Using PW91 within GPAW, we calculated the mean nearest-neighbour distance and Fermi velocity of 10 crystals of two elements. The results are collected in the table.

| crystal | structure | mean nearest-neighbour distance (Å) | mean Fermi velocity (×10⁵ m/s) |
|---|---|---|---|
| TiSi | I-4m2 | 2.518 | 3.8 |
| TaGe | P6_3/mmc | 2.560 | 3.9 |
| ZrC | rock salt | 2.351 | 5.6 |
| NiSb | zinc blende | 2.466 | 6.7 |
| CeTe | rock salt | 3.180 | 0.9 |
| NbC | rock salt | 2.239 | 8.0 |
| CoGe | CsCl type | 2.539 | 3.6 |
| ScB2 | P6/mmm | 2.050 | 5.9 |
| NiMo3 | Cu3Au type | 2.737 | 5.0 |
| AlCu | NiAs type | 2.516 | 10.1 |

Among the crystals considered, AlCu has the highest Fermi velocity (10.1 ×10⁵ m/s), while CeTe has the lowest (0.9 ×10⁵ m/s). Crystals with a larger mean nearest-neighbour distance tend to have a lower Fermi velocity.

A counterexample is given by AlCu and ScB2. With a mean nearest-neighbour distance of 2.516 Å, AlCu exceeds ScB2 (2.050 Å) in this respect, but its Fermi velocity, 10.1 ×10⁵ m/s, is higher than the 5.9 ×10⁵ m/s found for ScB2. With mean nearest-neighbour distance values of 2.518 Å and 2.516 Å, TiSi and AlCu are nearly matched, yet their Fermi velocity is 3.8 ×10⁵ m/s and 10.1 ×10⁵ m/s, respectively.